For 10 point defects in crystals that contain niobium, the distance to the site's neighbours and change in volume per atom were calculated with PET-OMat-S using UPET, and the values are given below.

| crystal | crystal structure | defect | mean distance to neighbours (Å) | change in volume (%) |
|---|---|---|---|---|
| NbCrO4 | I-4m2 | 25% N | 1.97 | -1.0 |
| Nb4AsP3 | C2 | 16.7% Si | 2.62 | 0.7 |
| TiNbAl6 | C2/m | Ge-doped, cell of 24 atoms | 2.84 | -0.1 |
| NbSi2 | I4/mmm | Zr-doped, cell of 27 atoms | 2.80 | 1.3 |
| NbVN2 | P-6m2 | 25% Ta | 2.20 | -0.2 |
| TaNbP2 | Pc | Se-doped, cell of 32 atoms | 2.61 | 0.6 |
| HfNb2CN2 | P-3m1 | Na-doped, cell of 24 atoms | 2.32 | -0.5 |
| Nb2PC | P6_3/mmc | Ta-doped, cell of 32 atoms | 2.21 | -0.1 |
| NbAu3Te4 | P-43m | Pb-doped, cell of 32 atoms | 3.05 | 5.2 |
| Nb2AsP | Imm2 | 11.1% Ge | 2.64 | 0.1 |

Crystals with a larger change in volume per atom tend to have a larger distance to the site's neighbours as well. An exception is found in Nb4AsP3 with 16.7% Si and Ge-doped TiNbAl6: the change in volume per atom of Nb4AsP3 with 16.7% Si is larger (0.7 % against -0.1 %), yet its distance to the site's neighbours is smaller (2.62 Å against 2.84 Å). Of all entries, Pb-doped NbAu3Te4 has the largest change in volume per atom, at 5.2 %, while NbCrO4 with 25% N has the smallest, at -1.0 %.